Volume per atom and density of crystals that contain oxygen

Using VASP 6.6.1 with PBE, the volume per atom and density were calculated for 14 crystals that contain oxygen. The table shows the results. Mean atomic masses come straight from the formula, not from the calculations.

```
crystal	structure	volume per atom (Å³)	density (g/cm³)	mean atomic mass (u)
LuHf4O	P-6m2	22.34	11.21	150.8
AgO	CsCl type	12.01	8.56	61.9
CdSn2O3	P6_3/mcm	15.89	6.93	66.3
In6O	Cm	24.81	6.74	100.7
La2SnO4	I4mm	17.08	6.40	65.8
La2O	P3m1	26.89	6.05	97.9
CdSb2O2	P6/mmm	22.15	5.82	77.6
InCdS2O	P4/mmm	21.23	4.81	61.5
Mg3Zn2O5	I4/mmm	9.83	4.79	28.4
Mg2CdO3	Cmmm	12.56	4.61	34.8
CaNb2O5	P6/mmm	18.78	3.38	38.2
Ca2BO6	Fm-3m	10.75	3.21	20.8
BO	Fd-3m	7.48	2.98	13.4
Li2AlO	Cmmm	14.88	1.59	14.2
```

For the volume per atom, the extremes are La2O at 26.89 Å³ and BO at 7.48 Å³. A larger volume per atom mostly goes with a higher mean atomic mass in this table. Compare InCdS2O with CdSn2O3. The volume per atom of InCdS2O is larger (21.23 Å³ against 15.89 Å³), while its mean atomic mass is lower (61.5 u against 66.3 u). The volume per atom of LuHf4O (22.34 Å³) is close to that of CdSb2O2 (22.15 Å³). Their mean atomic mass, however, differs clearly: 150.8 u for LuHf4O, 77.6 u for CdSb2O2.